Below are mean nearest-neighbour distance, density and formation energy of 7 crystals of space group P-62m. All values come from r2SCAN calculations in VASP.

```
crystal	mean nearest-neighbour distance (Å)	density (g/cm³)	formation energy (eV/atom)
GaIn2	3.0277	7.0	0.0759
YMgAu	2.8680	7.8	-0.4801
Sc6VTe2	2.8596	4.7	-0.6227
ThAlRh	2.8011	9.8	-0.9592
YAlPd	2.7694	6.2	-0.9185
Pd6Si2Ge	2.4737	9.8	-0.6104
Ta5VN6	2.0457	12.9	-1.3401
```

Of the crystals listed, GaIn2 has the largest mean nearest-neighbour distance (3.0277 Å) and Ta5VN6 the smallest mean nearest-neighbour distance (2.0457 Å). Where the mean nearest-neighbour distance is larger, the formation energy is mostly higher as well. ThAlRh departs from this. Its mean nearest-neighbour distance is larger than that of Pd6Si2Ge (2.8011 Å against 2.4737 Å), yet its formation energy is lower (-0.9592 eV/atom against -0.6104 eV/atom).